Calculated maximum zone-centre phonon frequency without LO shift, density and volume per atom for crystals that contain tin

Calculated with PBE in GPAW, the maximum zone-centre phonon frequency without LO shift, density and volume per atom of 6 crystals that contain tin are collected in the table below.

| crystal | structure | max. phonon at Γ, no LO shift (cm⁻¹) | density (g/cm³) | volume per atom (Å³) |
|---|---|---|---|---|
| SnPbTeS | R3m | 159 | 6.791 | 29.7 |
| Si2Ge3Sn3 | P3m1 | 366 | 4.794 | 27.3 |
| Ge3Sn | P6_3mc | 252 | 5.195 | 26.9 |
| SiSn | rock salt | 185 | 5.415 | 22.5 |
| Mg2ZrSnO6 | P4/mmm | 831 | 4.408 | 13.4 |
| SnCO4 | I-4 | 947 | 4.132 | 13.0 |

Ranking the table by the density gives the maximum zone-centre phonon frequency without LO shift sequence turned upside down. SnPbTeS has the highest density, 6.791 g/cm³, while SnCO4 has the lowest, 4.132 g/cm³.